Computed minimum direct gap, mean nearest-neighbour distance and density across crystals of space group R-3m that contain bromine

For 7 crystals of space group R-3m that contain bromine, the minimum direct gap, mean nearest-neighbour distance and density were calculated with PBE+D3(BJ) using VASP. The results are given below. Unlike the other columns, the mean atomic mass follows directly from the formula.

```
crystal  minimum direct gap (eV)  mean nearest-neighbour distance (Å)  density (g/cm³)  mean atomic mass (u)
CdPtBr6                      1.1                                 2.54             4.78                    98
HgBr2                        1.7                                 2.84             6.65                   120
ZrBrN                        2.0                                 2.39             5.52                    62
HfBrN                        2.4                                 2.37             8.28                    91
CdBr2                        2.9                                 2.80             5.19                    91
ZnBr2                        3.3                                 2.62             4.95                    75
MgBr2                        4.4                                 2.67             3.85                    61
```

Of the crystals listed, MgBr2 has the largest minimum direct gap (4.4 eV) and CdPtBr6 the smallest minimum direct gap (1.1 eV). As a rule, though with exceptions, the crystals with a higher mean atomic mass have a smaller minimum direct gap. CdBr2 and ZrBrN run against this tendency: CdBr2 has the higher mean atomic mass (91 u against 62 u), yet its minimum direct gap is larger (2.9 eV against 2.0 eV).